Here 13 films with (100) faces that contain arsenic are listed with electron affinity, band gap, surface energy and mean nearest-neighbour distance. These values were calculated in VASP with PBEsol.

| crystal | crystal structure | film | electron affinity (eV) | band gap (eV) | surface energy (J/m²) | mean nearest-neighbour distance (Å) |
|---|---|---|---|---|---|---|
| Al5AsP4(100) | I-4 | 4.4 Å | 5.0 | 0.157 | 1.2 | 2.316 |
| GaAlAs2(100) | Pmn2_1 | 6.0 Å | 5.0 | 0.246 | 0.8 | 2.446 |
| In5Sb2As3(100) | I-4m2 | 8.9 Å | 4.0 | 0.616 | 0.5 | 2.681 |
| Al6SbAs2P3(100) | C2 | 18.0 Å | 4.6 | 0.701 | 0.9 | 2.404 |
| GaIn4As5(100) | I-4 | 9.5 Å | 4.0 | 0.722 | 0.8 | 2.612 |
| NaMgAs(100) | P4/nmm | 10.9 Å | 3.5 | 0.770 | 0.7 | 2.717 |
| Al2Ga2InAs5(100) | I-4m2 | 8.1 Å | 4.1 | 0.871 | 0.7 | 2.460 |
| Ga5As2P3(100) | C2 | 17.5 Å | 3.9 | 0.957 | 1.1 | 2.395 |
| Al2InAs3(100) | I-4m2 | 8.2 Å | 4.2 | 0.966 | 0.7 | 2.477 |
| AlGa4AsP4(100) | Imm2 | 3.9 Å | 3.8 | 1.715 | 0.7 | 2.300 |
| Al3Ga2As3P2(100) | Imm2 | 4.0 Å | 3.7 | 1.738 | 0.7 | 2.349 |
| Al4InAs2P3(100) | Imm2 | 4.0 Å | 3.8 | 1.756 | 0.7 | 2.342 |
| AlInAsP(100) | Pmn2_1 | 4.1 Å | 3.8 | 1.790 | 0.6 | 2.386 |

The band gap is largest for AlInAsP(100) (1.790 eV). It is smallest for Al5AsP4(100) (0.157 eV). The table shows a tendency. As the band gap grows, the electron affinity mostly falls. One exception is Al2InAs3(100). Its band gap of 0.966 eV exceeds the 0.770 eV of NaMgAs(100). Its electron affinity, 4.2 eV, is nevertheless larger than the 3.5 eV of NaMgAs(100).